Calculated band gap, mean nearest-neighbour distance and density of crystals that contain antimony

I calculated the band gap, mean nearest-neighbour distance and density of 7 crystals that contain antimony with TM in VASP 6.6.1 and list the results in the table below.

```
crystal             band gap (eV)  mean nearest-neighbour distance (Å)  density (g/cm³)
AlSb (P4_2/mnm)             0.820                               2.6488            4.052
Li3Sb (I4/mmm)              0.744                               2.7772            3.525
GaSb (zinc blende)          0.367                               2.6502            5.548
Mg3Sb2 (P-3m1)              0.177                               2.8665            4.127
SnSb (rock salt)            0.000                               3.0262            7.204
AlSb (NiAs type)            0.000                               2.8301            5.464
Al2SbAs (P4/mmm)            0.000                               2.7229            5.102
```

For AlSb (P4_2/mnm) and Mg3Sb2, the band gaps (0.820 eV and 0.177 eV) differ clearly, although the densities (4.052 g/cm³ and 4.127 g/cm³) are nearly the same. As a rule, though not without exceptions, the crystals with a higher density are those whose band gap is smaller. An exception is found for GaSb and Al2SbAs: the density of GaSb is higher (5.548 g/cm³ against 5.102 g/cm³), yet its band gap is larger (0.367 eV against 0.000 eV).